Calculated mean nearest-neighbour distance and bulk modulus for crystals that contain gallium

Listed below are the mean nearest-neighbour distance and bulk modulus of 13 crystals that contain gallium, as calculated with SevenNet-l3i5+D3(BJ) in SevenNet 0.13.0.

```
crystal                mean nearest-neighbour distance (Å)  bulk modulus (GPa)
GaIn5Se5S (P3m1)                                    2.6052                29.7
Sc2AlGaSe6 (Cm)                                     2.5266                51.7
GaCuTeSe (I2_12_12_1)                               2.4621                63.0
ScAlGa2S6 (R3)                                      2.3969                92.6
Li2Ga2Se3S (C2)                                     2.3625                40.4
GaIn4N5 (I-4)                                       2.0678               140.1
Sc2GaInN4 (P-42m)                                   2.0367               146.0
Ga3In2N5 (R3m)                                      2.0042               153.5
AlGa2InO6 (P-3m1)                                   1.9699               192.0
MgZnAlGa3O8 (R3m)                                   1.9585               176.6
ScAl2GaO6 (P-3m1)                                   1.9096               208.4
ScGaCu2O4 (P-3m1)                                   1.8944               154.8
AlGaCu2O4 (P-3m1)                                   1.8856               170.4
```

The bulk modulus and the mean nearest-neighbour distance tend to move in opposite directions: where the bulk modulus is higher, the mean nearest-neighbour distance is usually smaller. This does not hold for AlGa2InO6 and ScGaCu2O4. The bulk modulus of AlGa2InO6 is higher (192.0 GPa against 154.8 GPa), but its mean nearest-neighbour distance of 1.9699 Å is larger than the 1.8944 Å of ScGaCu2O4. A further case that runs against the tendency: GaCuTeSe has a higher bulk modulus than Li2Ga2Se3S (63.0 GPa and 40.4 GPa), and still its mean nearest-neighbour distance is larger, at 2.4621 Å compared with 2.3625 Å for Li2Ga2Se3S. The mean nearest-neighbour distance is largest for GaIn5Se5S (2.6052 Å) and smallest for AlGaCu2O4 (1.8856 Å).

Not all of these crystals may be possible to make, and calculations of this kind can't tell us which. Some exist only on paper.